### Calculated band gap and minimum optical phonon frequency of crystals of three elements

The table covers 6 crystals of three elements. Their band gap and minimum optical phonon frequency were obtained from calculations with PBE+D3(BJ) in GPAW.

| crystal | structure | band gap (eV) | min. optical phonon at Γ (cm⁻¹) |
|---|---|---|---|
| TiPBr | P3m1 | 1.112 | 118 |
| Ga4SeS3 | Cm | 1.228 | 65 |
| SiPbP2 | R3m | 0.147 | 61 |
| Bi2Te2S | R-3m | 0.166 | 39 |
| LaAlTe3 | P3m1 | 0.532 | 30 |
| TaSnSe4 | P-3m1 | 0.000 | 27 |

A higher minimum optical phonon frequency mostly goes with a larger band gap. SiPbP2 and LaAlTe3 do not follow this: SiPbP2 has the higher minimum optical phonon frequency (61 cm⁻¹ against 30 cm⁻¹), but its band gap is smaller (0.147 eV against 0.532 eV). The band gap ranges from 0.000 eV for TaSnSe4 to 1.228 eV for Ga4SeS3.